# Calculated Poisson's ratio, transverse speed of sound and volume per atom for crystals of space group C2

The Poisson's ratio, transverse speed of sound and volume per atom shown for these 12 crystals of space group C2 come from MACE-MPA-0+D3(BJ) calculations run in MACE. Unlike the other columns, the mean atomic mass follows directly from the formula.

| crystal | Poisson's ratio | transverse speed of sound (km/s) | volume per atom (Å³) | mean atomic mass (u) |
|---|---|---|---|---|
| InAgTeS | 0.39 | 1.3 | 28.524 | 96 |
| In2Cu2TeS3 | 0.36 | 1.9 | 23.031 | 73 |
| Zn2Sn2AsP3 | 0.32 | 2.6 | 23.196 | 67 |
| MgHfIn6O12 | 0.42 | 1.7 | 15.102 | 54 |
| Hf3Si3N8 | 0.36 | 2.7 | 11.535 | 52 |
| Ge2SnS6 | 0.28 | 2.0 | 23.706 | 51 |
| Ge3SnO7 | 0.32 | 2.9 | 12.354 | 41 |
| YScN2 | 0.20 | 5.4 | 12.915 | 40 |
| Na3LiNb4O12 | 0.34 | 2.5 | 13.657 | 32 |
| ZnCdP2O7 | 0.33 | 3.1 | 11.672 | 32 |
| Si2GeO6 | 0.16 | 3.5 | 12.986 | 25 |
| Ti2CO6 | 0.31 | 2.3 | 13.352 | 23 |

Of the crystals listed, MgHfIn6O12 has the highest Poisson's ratio, at 0.42, and Si2GeO6 the lowest, at 0.16. As a rule, the Poisson's ratio is lower where the transverse speed of sound is higher, with some exceptions.

Hf3Si3N8 runs against this: its transverse speed of sound is higher than that of Ge2SnS6 (2.7 km/s against 2.0 km/s), yet its Poisson's ratio is higher (0.36 against 0.28). Crystals that contain indium, 3 in number, average 0.39 in Poisson's ratio. The remaining ones average 0.29.